Data brief: mean nearest-neighbour distance and surface energy of films that contain gallium

Below are 15 films that contain gallium with their mean nearest-neighbour distance and surface energy. All values were calculated with MACE-MPA-0 using MACE.

| crystal | crystal structure | film | mean nearest-neighbour distance (Å) | surface energy (J/m²) |
|---|---|---|---|---|
| Ga2O3(100) | Pbcn | 11.0 Å | 1.93 | 1.1 |
| Ti3Al2Ga(001) | P2/m | 13.9 Å | 2.76 | 1.6 |
| AlGaO3(0001) | R-3 | 13.4 Å | 1.88 | 1.0 |
| AlGa3As2P2(010) | Cm | 9.9 Å | 2.38 | 0.7 |
| Ga2RhRu(110) | Heusler | 4.2 Å | 2.62 | 1.6 |
| AlGa2P3(100) | Cmc2_1 | 5.8 Å | 2.33 | 0.6 |
| GaAlN2(11-20) | R-3m | 5.9 Å | 1.94 | 1.8 |
| AlGaCu2O4(10-10) | P-3m1 | 5.0 Å | 1.87 | 0.7 |
| Ga5AsP4(100) | Imm2 | 7.9 Å | 2.36 | 0.7 |
| Al5GaAs6(10-10) | P31m | 18.2 Å | 2.46 | 0.6 |
| ZrGa2(010) | Cmmm | 13.0 Å | 2.80 | 1.3 |
| GaInTeSe(100) | C2 | 8.4 Å | 2.65 | 0.1 |
| VGaC2(10-10) | P6_3mc | 11.4 Å | 1.90 | 1.5 |
| ScZnGaO4(11-20) | R3m | 4.9 Å | 1.93 | 1.1 |
| AlGaB2N4(11-20) | P3m1 | 5.7 Å | 1.55 | 0.0 |

The highest surface energy belongs to GaAlN2(11-20) and the lowest surface energy to AlGaB2N4(11-20). The data show no evident relation between the surface energy and the mean nearest-neighbour distance.